The table below lists 14 crystals that contain zirconium with their formation energy, electron mean free path at 300 K and basal-plane product of resistivity and mean free path, all of them calculated with r2SCAN in the unnamed plane-wave code.

\begin{tabular}{lrrrr}
\hline
crystal & structure & formation energy (eV/atom) & electron mean free path at 300 K (nm) & basal-plane product of resistivity and mean free path (×10⁻¹⁶ Ω m²) \\
\hline
ZrVC2 & R-3m & -0.72 & 2.11 & 13.08 \\
Zr2TiIn & P4/mmm & -0.20 & 3.07 & 10.66 \\
ZrTiSi & P4/nmm & -0.83 & 3.37 & 9.92 \\
ZrTaCN & R3m & -1.27 & 4.78 & 8.04 \\
ZrNbC2 & R-3m & -0.91 & 4.94 & 11.31 \\
ZrTa2C3 & P-3m1 & -0.88 & 5.18 & 10.57 \\
ZrTaC2 & P4/mmm & -0.91 & 5.37 & 10.46 \\
Zr3C2 & P-3m1 & -0.90 & 5.68 & 13.06 \\
ZrRu2Si2 & I4/mmm & -0.84 & 6.56 & 16.14 \\
YZrN2 & R-3m & -1.99 & 8.88 & 12.29 \\
ZrAu & P4/nmm & -0.61 & 8.96 & 12.21 \\
Zr3C2 & R-3m & -0.90 & 9.97 & 17.28 \\
ZrTiC2 & P4/mmm & -0.95 & 12.55 & 29.67 \\
ZrCu2Si2 & I4/mmm & -0.50 & 14.74 & 30.07 \\
\hline
\end{tabular}

If you run down the column, ZrCu2Si2 has the longest electron mean free path at 300 K at 14.74 nm, and ZrVC2 has the shortest at 2.11 nm. There is a tendency here: where the electron mean free path at 300 K is longer, the basal-plane product of resistivity and mean free path is usually larger too. Compare ZrTaC2 with ZrVC2. The electron mean free path at 300 K is longer for ZrTaC2 (5.37 nm against 2.11 nm), but the basal-plane product of resistivity and mean free path of ZrTaC2 is smaller (10.46 ×10⁻¹⁶ Ω m² against 13.08 ×10⁻¹⁶ Ω m²).